**Crystals of space group P4/mmm that contain selenium: elastic constant C11, Poisson's ratio and minimum optical phonon frequency**

The workflow computed elastic constant C11, Poisson's ratio and minimum optical phonon frequency for 10 crystals of space group P4/mmm that contain selenium. It used PET-OMat-S as the method and UPET as the program. The results are collected in the following table.

```
crystal    C11 (GPa)  Poisson's ratio  min. optical phonon at Γ (cm⁻¹)
ScAgSe2          105            0.370                           -68.89
CdSnSeO2         264            0.281                          -182.32
K3BaSe2I          41            0.318                           -28.81
AlSnAsSe         110            0.255                           -48.68
HfCdSeO2         344            0.284                          -226.19
CuGeTeSe         105            0.315                           -73.53
Pb4TeSe2S         71            0.295                           -61.23
Ge2SeS           111            0.286                          -140.42
GePbTeSe          74            0.282                          -134.48
SrTaSeO2         289            0.334                          -115.91
```

Of all crystals in the table, K3BaSe2I has the highest minimum optical phonon frequency, with -28.81 cm⁻¹. HfCdSeO2 has the lowest, with -226.19 cm⁻¹. As a rule, the minimum optical phonon frequency is lower in crystals whose elastic constant C11 is higher. The tendency does not hold for every pair. For AlSnAsSe, the elastic constant C11 is higher than for GePbTeSe (110 GPa and 74 GPa), but the minimum optical phonon frequency is higher (-48.68 cm⁻¹ and -134.48 cm⁻¹). AlSnAsSe and Ge2SeS stand close together in elastic constant C11, at 110 GPa and 111 GPa. In minimum optical phonon frequency they are clearly apart, at -48.68 cm⁻¹ and -140.42 cm⁻¹. The 3 crystals that contain oxygen have a mean minimum optical phonon frequency of -174.81 cm⁻¹. The other crystals have a mean minimum optical phonon frequency of -79.43 cm⁻¹. Negative entries in the phonon table denote imaginary frequencies. An imaginary frequency means the structure is not stable in this form.